## Films with (001) faces compared by work function and mean nearest-neighbour distance

Below are 16 films with (001) faces with their work function and mean nearest-neighbour distance, each calculated with PBEsol using GPAW.

| crystal | crystal structure | film | work function (eV) | mean nearest-neighbour distance (Å) |
|---|---|---|---|---|
| AgF(001) | rock salt | 12.2 Å | 5.54 | 2.435 |
| Co4BP3(001) | – | 11 Å, B at the surface | 4.94 | 2.123 |
| MoGe(001) | P2_13 | 4.9 Å | 4.60 | 2.477 |
| Al2Ru(001) | Fddd | 4.4 Å | 4.59 | 2.551 |
| CuAg(001) | P4/nmm | 21.5 Å | 4.56 | 2.580 |
| Si(001) | I4_1/amd | 7.2 Å | 4.49 | 2.440 |
| NiRuSiGe(001) | P2_1 | 9.3 Å | 4.40 | 2.353 |
| CdPbBi2(001) | – | 13 Å, Cd at the surface | 4.29 | 3.025 |
| Ge3Sn4(001) | C2/m | 12.3 Å | 4.25 | 2.810 |
| Al4Co(001) | I4/m | 7.5 Å | 4.15 | 2.420 |
| TiB(001) | Pnma | 11.3 Å | 3.77 | 2.027 |
| TaB(001) | – | 8 Å, Ta at the surface | 3.73 | 2.069 |
| TaC(001) | – | 11 Å, Ta at the surface | 3.70 | 2.170 |
| AlMoSi(001) | – | 8 Å, Al at the surface | 3.39 | 2.591 |
| Ti2NbN3(001) | I4/mmm | 12.8 Å | 3.23 | 2.078 |
| ScS(001) | – | 8 Å, Sc at the surface | 2.87 | 2.491 |

The largest work function belongs to AgF(001), the smallest to ScS(001). Work function and mean nearest-neighbour distance show no clear relation in this table.